Here are 7 crystals of space group P6_3mc with their band gaps. The values come from PBE+D2 calculations run in Quantum ESPRESSO. The crystal structures were relaxed beforehand with a different method, r2SCAN. The mean atomic mass is taken from the formula, not from any of the calculations.

```json
[
  {"crystal": "AgSnN", "mean atomic mass (u)": 80.2, "band gap (eV)": 0.000},
  {"crystal": "NaSnN", "mean atomic mass (u)": 51.9, "band gap (eV)": 1.046},
  {"crystal": "In2BN3", "mean atomic mass (u)": 47.1, "band gap (eV)": 0.398},
  {"crystal": "LiSnN", "mean atomic mass (u)": 46.6, "band gap (eV)": 0.952},
  {"crystal": "Sc2BN3", "mean atomic mass (u)": 23.8, "band gap (eV)": 2.123},
  {"crystal": "Al2BN3", "mean atomic mass (u)": 17.8, "band gap (eV)": 4.419},
  {"crystal": "AlB3N4", "mean atomic mass (u)": 14.4, "band gap (eV)": 5.066}
]
```

As a rule, a higher mean atomic mass goes along with a smaller band gap in this table, though it doesn't hold for every pair. NaSnN doesn't fit that tendency. Its mean atomic mass is higher than that of In2BN3 (51.9 u against 47.1 u), yet its band gap is larger (1.046 eV against 0.398 eV). The band gap ranges from 0.000 eV for AgSnN up to 5.066 eV for AlB3N4. For the 4 crystals that contain boron, the mean band gap is 3.002 eV. For all the others it is 0.666 eV.